### Results for crystals of space group R32 that contain oxygen: Young's modulus, density and bulk modulus

For 9 crystals of space group R32 that contain oxygen, I calculated the Young's modulus, density and bulk modulus with MACE-MPA-0 as implemented in MACE 0.3.16. The results are collected in the following table. The mean atomic mass follows from the formula alone and is not a result of the calculations.

```
crystal    mean atomic mass (u)  Young's modulus (GPa)  density (g/cm³)  bulk modulus (GPa)
Ta2CuHgO6                 72.20                    135              9.7              135.46
Hf2ZnHgO6                 71.89                    198              9.4              173.82
LiAgBi2O6                 62.88                     89              7.7               93.40
ZnSnO3                    46.42                    135              6.5              157.11
LaIn2BO6                  47.54                     51              6.0               97.25
GaFeO3                    34.71                    171              5.6              137.57
Al3InO6                   29.18                    275              5.0              207.87
TiFeO3                    30.34                     82              4.6              164.77
LaSc2BO6                  33.56                    106              4.5              115.55
```

Of the crystals in the table, Ta2CuHgO6 has the highest density (9.7 g/cm³) and LaSc2BO6 the lowest (4.5 g/cm³). The density and the mean atomic mass mostly rise together in this table: a higher density usually goes with a higher mean atomic mass.

This does not hold for Al3InO6 and LaSc2BO6. Although the density of Al3InO6 is higher (5.0 g/cm³ compared with 4.5 g/cm³), its mean atomic mass of 29.18 u is lower than the 33.56 u of LaSc2BO6. I attribute the lower density of LaSc2BO6 to the space its atoms occupy. Its volume per atom is 12.30 Å³, while that of Al3InO6 is 9.75 Å³, and this difference more than offsets the higher mean atomic mass of LaSc2BO6.